Formation energy and band gap results for crystals of two elements

Calculations with LDA in the unnamed code were carried out for 10 crystals of two elements. The table lists the resulting formation energy and band gap.

```
crystal    structure  formation energy (eV/atom)  band gap (eV)
NaCl     zinc blende                       −1.85           4.70
SrO        CsCl type                       −2.73           2.65
CaO        CsCl type                       −2.90           2.58
TiO2     baddeleyite                       −3.41           2.20
BaO        CsCl type                       −2.61           1.71
V2O5            C2/m                       −2.42           1.41
TiSi2           Cmcm                       −0.68           0.00
AuAl2       fluorite                       −0.50           0.00
ZrCu           Pm-3m                       −0.12           0.00
Ta2Si         I4/mcm                       −0.59           0.00
```

The band gap showed no steady direction down the group: CaO 2.58 eV, SrO 2.65 eV, BaO 1.71 eV. In most cases, the crystals with the higher formation energy showed the smaller band gap. NaCl and TiO2 went against this trend. NaCl had the higher formation energy of the two (−1.85 eV/atom against −3.41 eV/atom), yet its band gap was larger: 4.70 eV against 2.20 eV.